### Calculated densities of states near the Fermi level of crystals of space group P4/mmm that contain oxygen

The table holds calculated densities of states near the Fermi level of 13 crystals of space group P4/mmm that contain oxygen. Method: rSCAN. Program: VASP. These calculations start from structures relaxed with another method, r2SCAN. The mean atomic mass follows directly from the formula. It was not calculated.

```
crystal    DOS within 0.2 eV of the Fermi level (states/eV per atom)  mean atomic mass (u)
SrCaNb2O6                                                      0.239                    41
Sr2TiNbO6                                                      0.198                    41
BaSc2SnO6                                                      0.610                    44
SrAl2PbO6                                                      0.521                    44
BaGa2SnO6                                                      0.307                    49
Ba2TiNbO6                                                      0.214                    51
Ba2VInO6                                                       0.082                    54
Ba2TaRuO6                                                      0.205                    65
ZrNbPb2O6                                                      0.365                    69
Ba2SnPbO6                                                      0.185                    70
NbSnPb2O6                                                      0.429                    72
Ba2TaOsO6                                                      0.398                    74
Ba2TaIrO6                                                      0.137                    74
```

The density of states near the Fermi level is highest for BaSc2SnO6 (0.610 states/eV per atom) and lowest for Ba2VInO6 (0.082 states/eV per atom). In this table, the mean atomic mass does not follow the density of states near the Fermi level in any clear way.